# Calculated distance to the site's neighbours and change in volume per atom of point defects in crystals that contain antimony

For 10 point defects in crystals that contain antimony we calculated the distance to the site's neighbours and change in volume per atom with PBEsol in VASP. The values are set out in the following table.

| crystal | crystal structure | defect | mean distance to neighbours (Å) | change in volume (%) |
|---|---|---|---|---|
| Al5Ga3Sb4As4 | P3m1 | 20% Be | 2.386 | −3.42 |
| Al2InSb3 | P3m1 | 25% Zn | 2.663 | −1.91 |
| Al3InSb4 | P-43m | 25% Ge | 2.530 | −5.16 |
| Cu2Sb | P4/nmm | Au-doped, cell of 24 atoms | 2.764 | 2.01 |
| AlInSbAs | Pmm2 | Zn-doped, cell of 32 atoms | 2.544 | −0.39 |
| Ga3In3Sb5P | Pm | 10% Si | 2.542 | −2.45 |
| AlGa3In2Sb6 | Pmm2 | Ge-doped, cell of 24 atoms | 2.509 | −2.19 |
| NaSnSb | P6_3mc | Te-doped, cell of 24 atoms | 3.219 | 1.22 |
| GaIn7Sb8 | P-4m2 | 6.25% Ge | 2.573 | −1.28 |
| Al2GaInSb4 | P3m1 | Cd-doped, cell of 32 atoms | 2.745 | −0.70 |

A larger change in volume per atom tends to go with a larger distance to the site's neighbours, although not in every case. This does not hold for every pair. Zn-doped AlInSbAs has the larger change in volume per atom (−0.39 % against −1.91 % for Al2InSb3 with 25% Zn), yet its distance to the site's neighbours is smaller: 2.544 Å against 2.663 Å. For distance to the site's neighbours, the extremes are Te-doped NaSnSb at 3.219 Å and Al5Ga3Sb4As4 with 20% Be at 2.386 Å, the former being the largest and the latter the smallest in the table.